### Minimum optical phonon frequency, volume per atom, density and refractive index for a set of crystals that contain zinc

This entry collects calculated values of the minimum optical phonon frequency, volume per atom, density and refractive index for 8 crystals that contain zinc. All calculations were carried out in the unnamed code at the r2SCAN+D3(BJ)-ATM level.

| crystal | min. optical phonon at Γ (cm⁻¹) | volume per atom (Å³) | density (g/cm³) | long-wavelength refractive index |
|---|---|---|---|---|
| ZnSnO3 (R3c) | 112 | 11.18 | 6.89 | 2.075 |
| ZnGa2O4 (spinel) | 134 | 10.26 | 6.22 | 1.958 |
| MgZn3O4 (P3m1) | 74 | 11.73 | 5.03 | 1.957 |
| MgZn3Se4 (P3m1) | 40 | 23.31 | 4.78 | 2.403 |
| ZnCd2C3N6 (C2/m) | 86 | 12.18 | 4.66 | 2.068 |
| ZnCO3 (R-3c) | 155 | 9.29 | 4.48 | 1.800 |
| Mg3ZnTe4 (P-43m) | 56 | 32.00 | 4.21 | 2.360 |
| ZnCl2 (R-3m) | 128 | 21.25 | 3.55 | 1.829 |

The refractive index ranges from 1.800 for ZnCO3 to 2.403 for MgZn3Se4. Crystals with a higher refractive index tend, on the whole, to have a lower minimum optical phonon frequency.

ZnSnO3 and MgZn3O4 illustrate that the relation is not strict: ZnSnO3 has the higher refractive index of the two (2.075 against 1.957), yet the higher minimum optical phonon frequency (112 cm⁻¹ against 74 cm⁻¹). The refractive index hardly distinguishes ZnGa2O4 (1.958) from MgZn3O4 (1.957), whereas the minimum optical phonon frequency does, being 134 cm⁻¹ for the former and 74 cm⁻¹ for the latter. Of the crystals listed, 3 contain magnesium. Their refractive index averages 2.240, while the remaining crystals average 1.946.